Overview of gap between filled and empty levels, change in volume per atom and distance to the site's neighbours in point defects in crystals that contain silicon

We ran r2SCAN+SOC calculations in the unnamed code for 8 point defects in crystals that contain silicon, and the table shows the resulting gap between filled and empty levels, change in volume per atom and distance to the site's neighbours.

| crystal | crystal structure | defect | gap between filled and empty levels (eV) | change in volume (%) | mean distance to neighbours (Å) |
|---|---|---|---|---|---|
| CaLi2SiO4 | I-42m | Ge-doped, cell of 32 atoms | 5.776 | 1.522 | 1.753 |
| BeAg2SiS4 | I-4 | In-doped, cell of 40 atoms | 0.000 | 2.107 | 2.443 |
| SiC | R3m | Sn-doped, cell of 40 atoms | 2.131 | 2.443 | 2.073 |
| Zn2Si2As3P | C2 | S-doped, cell of 32 atoms | 0.000 | 0.351 | 2.406 |
| In2Si2O7 | C2/m | Sb-doped, cell of 55 atoms | 2.470 | 0.668 | 2.280 |
| WSi2 | P6_222 | 16.7% S | 0.000 | 2.655 | 2.660 |
| Ba3SiO5 | I4/mcm | Se-doped, cell of 36 atoms | 3.972 | 5.677 | 2.227 |
| SiO2 | P3_221 | Ge-doped, cell of 27 atoms | 1.404 | 6.740 | 2.385 |

Grouping the rows helps here: the crystals that contain oxygen, 4 in all, have a mean gap between filled and empty levels of 3.405 eV, and the others have a mean of 0.533 eV. Looking at gap between filled and empty levels and distance to the site's neighbours side by side, most crystals with a larger gap between filled and empty levels show a smaller distance to the site's neighbours. The trend does not hold for Sb-doped In2Si2O7 and Sn-doped SiC. Sb-doped In2Si2O7 has a larger gap between filled and empty levels than Sn-doped SiC (2.470 eV and 2.131 eV). Its distance to the site's neighbours of 2.280 Å is still larger than the 2.073 Å of Sn-doped SiC.